### Calculated band gaps of crystals of space group Cc

The table lists the band gaps of 10 crystals of space group Cc, calculated with HSE06 in the unnamed code. Before these calculations, the structures had been relaxed with r2SCAN. The mean atomic mass given in the table derives from the formula alone.

```
crystal   mean atomic mass (u)  band gap (eV)
InCuSeS                   72.3            1.0
Ni2BC                     35.1            0.0
Ca2MgTe3                  81.2            3.6
Ca2MgS3                   33.4            4.5
GaInTeS2                  75.3            2.6
Ga2S3                     47.1            3.0
Ca2MgN2                   26.5            1.9
GaCuSiO4                  32.2            1.8
Ca2MgSe3                  56.9            3.9
PdPt3Si4                 100.5            0.0
```

Along Ca2MgS3 4.5 eV, Ca2MgSe3 3.9 eV, Ca2MgTe3 3.6 eV, one element descends its group, and each step lowers the band gap. Among the crystals listed, the mean atomic mass gives no clear indication of the band gap. The 4 crystals that contain calcium have a mean band gap of 3.5 eV, the others a mean of 1.4 eV.